The table below lists the minimum optical phonon frequency, shear modulus, bulk modulus and volume per atom of 12 crystals of four elements, calculated with PET-OMat-S in UPET.

| crystal | structure | min. optical phonon at Γ (cm⁻¹) | shear modulus (GPa) | bulk modulus (GPa) | volume per atom (Å³) |
|---|---|---|---|---|---|
| Y2Sc2InN5 | Cm | 109.3 | 105.8 | 163.4 | 13.2 |
| GaCoCuAs | Pmn2_1 | 88.8 | 43.4 | 114.0 | 14.2 |
| Ni3PdSi2Sn2 | Pm | 74.3 | 39.1 | 118.0 | 15.6 |
| HfNb3CN3 | Amm2 | 120.6 | 130.3 | 259.9 | 11.4 |
| Al2In3As2P3 | Cm | 49.6 | 33.6 | 61.8 | 25.1 |
| MgZnCd2Se4 | Cm | 40.5 | 17.9 | 46.4 | 27.5 |
| YMgCdAu | F-43m | 65.4 | 19.8 | 67.1 | 21.8 |
| Al5GaInAs7 | Cm | 50.1 | 36.8 | 62.7 | 24.3 |
| HfTa4W2C7 | R3m | 60.6 | 184.4 | 310.5 | 11.2 |
| AlB2Sb2As | P3m1 | 74.9 | 60.3 | 82.7 | 20.2 |
| TiCo6Si3Sn3 | P3m1 | -100.0 | 74.9 | 159.2 | 13.9 |
| Hf3CoNi2P3 | Amm2 | 100.1 | 72.6 | 179.0 | 13.9 |

MgZnCd2Se4 has the largest volume per atom in the table, 27.5 Å³, and HfTa4W2C7 the smallest, 11.2 Å³. As a rule, the volume per atom tends to be smaller where the bulk modulus is higher. Against the tendency, the volume per atom of Ni3PdSi2Sn2 is larger than that of GaCoCuAs (15.6 Å³ against 14.2 Å³), even though Ni3PdSi2Sn2 has the higher bulk modulus (118.0 GPa against 114.0 GPa). A negative phonon frequency in this table should be read as an imaginary frequency. Its presence means the structure, as it stands, is not a stable one.